Point defects in crystals that contain oxygen: density of states near the Fermi level and maximum shift of a host atom

The table lists the density of states near the Fermi level and maximum shift of a host atom of 9 point defects in crystals that contain oxygen, calculated with r2SCAN in the unnamed code.

```json
[
  {"crystal": "Ba2CaNb4PbO12", "crystal structure": "I4/mmm", "defect": "Nb vacancy, cell of 39 atoms", "DOS within 0.4 eV of the Fermi level (states/eV per atom)": 0.152, "max. shift of a host atom (Å)": 0.537},
  {"crystal": "NbV3O8", "crystal structure": "Cmmm", "defect": "O interstitial, cell of 25 atoms", "DOS within 0.4 eV of the Fermi level (states/eV per atom)": 0.196, "max. shift of a host atom (Å)": 0.453},
  {"crystal": "Ba2RuPbO6", "crystal structure": "I4/m", "defect": "Pb-on-Ba antisite, cell of 30 atoms", "DOS within 0.4 eV of the Fermi level (states/eV per atom)": 0.143, "max. shift of a host atom (Å)": 0.387},
  {"crystal": "AlSi2O6", "crystal structure": "C222", "defect": "Al-on-Si antisite, cell of 36 atoms", "DOS within 0.4 eV of the Fermi level (states/eV per atom)": 0.651, "max. shift of a host atom (Å)": 0.385},
  {"crystal": "Mn2ZnO6", "crystal structure": "P-31m", "defect": "Mn vacancy, cell of 26 atoms", "DOS within 0.4 eV of the Fermi level (states/eV per atom)": 0.312, "max. shift of a host atom (Å)": 0.304},
  {"crystal": "ScMnAsO", "crystal structure": "P4/nmm", "defect": "O vacancy, cell of 31 atoms", "DOS within 0.4 eV of the Fermi level (states/eV per atom)": 0.472, "max. shift of a host atom (Å)": 0.154},
  {"crystal": "Sc6In2O", "crystal structure": "Fm-3m", "defect": "Sc vacancy, cell of 35 atoms", "DOS within 0.4 eV of the Fermi level (states/eV per atom)": 0.979, "max. shift of a host atom (Å)": 0.117},
  {"crystal": "Cu6SnO8", "crystal structure": "Fm-3m", "defect": "Cu interstitial, cell of 31 atoms", "DOS within 0.4 eV of the Fermi level (states/eV per atom)": 0.476, "max. shift of a host atom (Å)": 0.065},
  {"crystal": "CdO", "crystal structure": "rock salt", "defect": "O vacancy, cell of 31 atoms", "DOS within 0.4 eV of the Fermi level (states/eV per atom)": 0.021, "max. shift of a host atom (Å)": 0.021}
]
```

Of the crystals in the table, the Nb vacancy in Ba2CaNb4PbO12 has the largest maximum shift of a host atom at 0.537 Å, and the O vacancy in CdO has the smallest, at 0.021 Å. In this table, the maximum shift of a host atom and the density of states near the Fermi level show no clear relation to each other.